**Crystals of two elements: calculated density of states near the Fermi level and formation energy**

Collected here are the density of states near the Fermi level and formation energy of 10 crystals of two elements. None of the values is taken from experiment, since each was obtained in an r2SCAN calculation with the unnamed plane-wave code.

<table>
<tr><th>crystal</th><th>structure</th><th>DOS within 0.2 eV of the Fermi level (states/eV per atom)</th><th>formation energy (eV/atom)</th></tr>
<tr><td>PaSb2</td><td>P4/nmm</td><td>0.979</td><td>-0.631</td></tr>
<tr><td>SrZn5</td><td>P6/mmm</td><td>0.352</td><td>-0.228</td></tr>
<tr><td>Mg2Sb</td><td>antifluorite</td><td>0.655</td><td>-0.187</td></tr>
<tr><td>HgSe</td><td>P6_3/mmc</td><td>0.217</td><td>-0.149</td></tr>
<tr><td>Nb2W3</td><td>Fmmm</td><td>0.503</td><td>-0.046</td></tr>
<tr><td>Ga3Mo2</td><td>P4/m</td><td>0.569</td><td>-0.030</td></tr>
<tr><td>Ta5V</td><td>Cmmm</td><td>1.379</td><td>0.036</td></tr>
<tr><td>Nb8Cr</td><td>I4/mmm</td><td>1.347</td><td>0.068</td></tr>
<tr><td>VCu3</td><td>Pmmn</td><td>0.497</td><td>0.152</td></tr>
<tr><td>Cu8W</td><td>I4/mmm</td><td>0.441</td><td>0.209</td></tr>
</table>

The formation energy spans a range from -0.631 eV/atom for PaSb2 up to 0.209 eV/atom for Cu8W. No evident connection between the formation energy and the density of states near the Fermi level can be read from the table.